### Tellurium-doped crystals that contain sulfur: distance to the site's neighbours, change in volume per atom and gap between filled and empty levels

Here are distance to the site's neighbours, change in volume per atom and gap between filled and empty levels for 9 tellurium-doped crystals that contain sulfur. The calculations used PBEsol and were carried out in VASP.

| crystal | crystal structure | defect | mean distance to neighbours (Å) | change in volume (%) | gap between filled and empty levels (eV) |
|---|---|---|---|---|---|
| Pb4SeS3 | R-3m | Te-doped, cell of 32 atoms | 3.131 | 1.063 | 0.16 |
| Sb4AsPS4 | Cm | Te-doped, cell of 30 atoms | 2.921 | 2.430 | 0.00 |
| MgCd3S4 | P2_1/m | Te-doped, cell of 32 atoms | 2.850 | 2.526 | 0.11 |
| Cd3Hg3Se5S | P3m1 | Te-doped, cell of 36 atoms | 2.781 | 1.069 | 0.00 |
| CdHgSeS | P3m1 | Te-doped, cell of 36 atoms | 2.771 | 1.079 | 0.00 |
| Cd4Se3S | P3m1 | Te-doped, cell of 32 atoms | 2.758 | 1.265 | 0.46 |
| ZnCdSeS | P3m1 | Te-doped, cell of 36 atoms | 2.666 | 2.053 | 0.64 |
| MgZn2S3 | P3m1 | Te-doped, cell of 48 atoms | 2.608 | 1.638 | 1.72 |
| Ag3PS4 | Pmn2_1 | Te-doped, cell of 32 atoms | 2.456 | 1.443 | 0.74 |

The gaps between filled and empty levels mostly run against the distances to the site's neighbours. A crystal with a larger distance to the site's neighbours usually has a smaller gap between filled and empty levels. Te-doped Pb4SeS3 and Te-doped Cd3Hg3Se5S run against this tendency. The distance to the site's neighbours of Te-doped Pb4SeS3 is larger, at 3.131 Å against 2.781 Å. Yet its gap between filled and empty levels is larger, at 0.16 eV against 0.00 eV. Te-doped MgCd3S4 and Te-doped CdHgSeS are a further exception. Te-doped MgCd3S4 has the larger distance to the site's neighbours, at 2.850 Å against 2.771 Å. Its gap between filled and empty levels is still larger, at 0.11 eV against 0.00 eV.